# Crystals that contain gallium: bulk modulus, isotopically pure lattice thermal conductivity at 300 K, refractive index and elastic constant C11

For 7 crystals that contain gallium, the table gives the bulk modulus, isotopically pure lattice thermal conductivity at 300 K, refractive index and elastic constant C11 as calculated with PBEsol in VASP.

| crystal | structure | bulk modulus (GPa) | lattice thermal conductivity at 300 K, single isotopes (W/(m K)) | long-wavelength refractive index | C11 (GPa) |
|---|---|---|---|---|---|
| GaAl3N4 | P-4m2 | 198.6 | 119.6 | 2.21 | 393 |
| Al2GaInN4 | P-42m | 179.3 | 85.5 | 2.39 | 254 |
| ScAl2GaN4 | P-42m | 180.4 | 64.9 | 2.39 | 239 |
| ScAlGa2N4 | P-42m | 176.0 | 61.3 | 2.45 | 238 |
| GaAsS4 | I-4 | 20.4 | 3.2 | 2.53 | 37 |
| Ga2HgS4 | I-4 | 41.2 | 3.1 | 2.63 | 59 |
| AlGa3P4 | P-43m | 85.5 | 56.8 | 3.17 | 133 |

The refractive index ranges from 2.21 for GaAl3N4 to 3.17 for AlGa3P4. The isotopically pure lattice thermal conductivity at 300 K mostly decreases as the refractive index increases: a higher refractive index usually comes with a lower isotopically pure lattice thermal conductivity at 300 K. The tendency does not hold for AlGa3P4 and GaAsS4. With a refractive index of 3.17, AlGa3P4 exceeds GaAsS4 (2.53) in this respect, but its isotopically pure lattice thermal conductivity at 300 K of 56.8 W/(m K) is higher than that of GaAsS4, which is 3.2 W/(m K). For the 4 crystals that contain nitrogen, we find a mean refractive index of 2.36. The remaining crystals average 2.78.